# Crystals of space group I-4m2: Debye temperature, Young's modulus, mean nearest-neighbour distance and formation energy

Each row is one of 19 crystals of space group I-4m2, and the columns give its Debye temperature, Young's modulus, mean nearest-neighbour distance and formation energy as calculated with PET-OMAD-S+D3(BJ) using UPET.

```
crystal      elastic Debye temperature (K)  Young's modulus (GPa)  mean nearest-neighbour distance (Å)  formation energy (eV/atom)
YSc2InN4                             657.2                 308.40                               2.2178                       −1.54
Mg4CdS5                              288.3                  44.28                               2.4288                       −1.33
MgZn2SeS2                            303.4                  66.33                               2.3496                       −0.98
Zn2BeSeS2                            369.7                  96.40                               2.2288                       −0.84
Ga4InN5                              525.9                 218.39                               1.9620                       −0.53
Mg3ZnCd4Te8                          162.2                  33.71                               2.7098                       −0.45
Al5As2P3                             434.7                 100.85                               2.3722                       −0.45
MgZn3Cd4Te8                          179.5                  43.52                               2.6597                       −0.34
Al5SbAs2P2                           374.4                  90.84                               2.4189                       −0.33
AlGa2As2N                            367.2                 111.02                               2.2247                       −0.20
Al2GaSbAs2                           306.2                  82.84                               2.4784                       −0.19
Al2InSbAs2                           277.7                  74.67                               2.5152                       −0.16
Al2GaSb2As                           283.4                  77.43                               2.5395                       −0.13
Ga4InSb3As2                          234.9                  66.03                               2.5412                       −0.09
In5SbAs2P2                           233.4                  64.65                               2.5903                       −0.09
Al2InSb2As                           240.4                  61.24                               2.5802                       −0.08
B5SbAs2P2                            649.9                 255.59                               2.0244                       −0.06
Al2BSbAs2                            347.4                  95.76                               2.3300                        0.10
Al2BSb2As                            323.7                  92.01                               2.3780                        0.10
```

Among these crystals, Mg3ZnCd4Te8 has the lowest Debye temperature (162.2 K) and YSc2InN4 the highest (657.2 K). Where the Young's modulus is higher, the Debye temperature is usually higher too. Not every pair follows this. For Ga4InSb3As2 and Mg4CdS5 the Young's modulus is 66.03 GPa and 44.28 GPa, and the Debye temperature is 234.9 K and 288.3 K, so Ga4InSb3As2 has the higher Young's modulus but the lower Debye temperature. The same happens with AlGa2As2N and Al5SbAs2P2: the Young's modulus of AlGa2As2N is higher (111.02 GPa against 90.84 GPa), but its Debye temperature of 367.2 K is lower than the 374.4 K of Al5SbAs2P2. Mean Debye temperature: 516.8 K for the 3 crystals that contain nitrogen, 313.1 K for all others.